### Band gaps across crystals that contain chlorine, as calculated

VASP 6.6.1 calculations at the HSEsol level supplied the band gaps of the 12 crystals that contain chlorine collected here. The atomic positions and cell shapes were taken from PBE relaxations done beforehand. One column stands apart: the mean atomic mass follows from the composition, not from the calculations.

```
crystal                     band gap (eV)  mean atomic mass (u)
Cs2MnAuCl6 (P-3m1)                    0.0                    73
Mg2AsCl (R3m)                         0.5                    40
Na4MgTe2Cl2 (I4/mmm)                  1.4                    49
Cs2SnPbI5Cl (Pmmm)                    1.5                   126
Ag4Br3Cl (Pm-3m)                      1.8                    88
TiBrCl (P4/nmm)                       3.2                    54
FeH4Cl2O2 (C2/m)                      3.8                    18
NiH4Cl2O2 (C2/m)                      4.2                    18
Li6CdCl8 (Fm-3m)                      5.5                    29
CsCl (rock salt)                      6.0                    84
KCl (rock salt)                       6.2                    37
CsCaCl3 (cubic perovskite)            6.5                    56
```

Cs2MnAuCl6 has the smallest band gap in the set, 0.0 eV, while that of CsCaCl3 is the largest, at 6.5 eV. As far as this table goes, band gap and mean atomic mass appear unrelated.